# Calculated distance to the site's neighbours, substitution energy, change in volume per atom and density of states near the Fermi level of boron-doped crystals that contain carbon

Calculated values of distance to the site's neighbours, substitution energy, change in volume per atom and density of states near the Fermi level for 8 boron-doped crystals that contain carbon are collected in the table. All calculations used r2SCAN and were run in VASP 6.6.1.

```
crystal,crystal structure,defect,mean distance to neighbours (Å),substitution energy (eV),change in volume (%),DOS within 0.4 eV of the Fermi level (states/eV per atom)
Ti8CN3,P-4m2,"B-doped, cell of 24 atoms",2.14,3.8,1.73,0.565
Ti8C5,R-3m,"B-doped, cell of 26 atoms",2.22,1.4,1.41,0.514
MgZrInC,P-6m2,"B-doped, cell of 32 atoms",2.32,1.2,1.20,0.297
TaNb5C6,R32,"B-doped, cell of 24 atoms",2.21,0.6,0.80,0.400
TiTaCN,R3m,"B-doped, cell of 28 atoms",2.18,0.6,0.62,0.312
V2AlC,P6_3/mmc,"B-doped, cell of 32 atoms",2.05,0.8,0.60,0.522
ZrTa2C3,P-3m1,"B-doped, cell of 36 atoms",2.31,0.6,0.52,0.260
Nb2SnC,P6_3/mmc,"B-doped, cell of 32 atoms",2.24,0.1,0.41,0.466
```

The lowest density of states near the Fermi level, 0.260 states/eV per atom, belongs to B-doped ZrTa2C3, and the highest, 0.565 states/eV per atom, to B-doped Ti8CN3. Ordered by density of states near the Fermi level, the crystals fall roughly into the reverse order of distance to the site's neighbours.

One departure from this trend concerns B-doped Ti8C5 and B-doped TiTaCN. Although the density of states near the Fermi level of B-doped Ti8C5 is higher (0.514 states/eV per atom versus 0.312 states/eV per atom), its distance to the site's neighbours is larger (2.22 Å versus 2.18 Å). A mean density of states near the Fermi level of 0.324 states/eV per atom is found for the 3 crystals that contain tantalum, compared with 0.473 states/eV per atom for all others.

Each defect is neutral, and its energy counts atoms as exchanged with the pure elements.